**Crystals that contain chlorine: band gaps from calculation**

Using optB86b-vdW as implemented in VASP, we computed the band gaps of 7 crystals that contain chlorine, and the table shows them side by side. These calculations start from structures that had already been relaxed with PBEsol. Mean atomic masses are fixed by the formula alone and are not outputs of the calculations.

```
crystal,structure,mean atomic mass (u),band gap (eV)
KHCl2,I4/mcm,28,5.57
BaCSNCl,P2_1/m,46,3.97
PbCl2,Pnma,93,3.83
Cd3Br2Cl2F2,Fmmm,67,2.21
Cs4PCl,P-6m2,100,0.33
K4PCl,P-6m2,37,0.32
MnNiCl4,P4/nbm,43,0.00
```

In this table, mean atomic mass and band gap show no clear relation. The largest band gap in the table belongs to KHCl2, at 5.57 eV, and the smallest band gap to MnNiCl4, at 0.00 eV.